## Crystals of space group P6_3/mmc, calculated density and density of states near the Fermi level

The table lists the density and density of states near the Fermi level of 8 crystals of space group P6_3/mmc, calculated with PBE in VASP. No calculation is involved in the mean atomic mass, which is determined by the formula.

```
crystal  density (g/cm³)  mean atomic mass (u)  DOS within 0.2 eV of the Fermi level (states/eV per atom)
Hf3Sb             12.648                164.31                                                      1.203
NiRe3             18.538                154.33                                                      0.412
LiHg3             11.214                152.18                                                      0.290
TiCuSb             7.552                 77.72                                                      1.198
ScTaN2             9.683                 63.48                                                      0.018
Ti2GaSi            4.628                 48.39                                                      0.593
Mg3Cd              3.521                 46.33                                                      0.316
SrMg3              2.214                 40.13                                                      0.728
```

In most cases, a higher density goes with a higher mean atomic mass. The tendency does not hold for NiRe3 and Hf3Sb. Although NiRe3 has the higher density, 18.538 g/cm³ compared with 12.648 g/cm³, its mean atomic mass of 154.33 u is lower than the 164.31 u of Hf3Sb. Hf3Sb is less dense than NiRe3 because its atoms occupy more room (21.57 Å³ against 13.82 Å³). This outweighs its heavier atoms. NiRe3 shows the highest density, 18.538 g/cm³, while SrMg3 shows the lowest density, 2.214 g/cm³.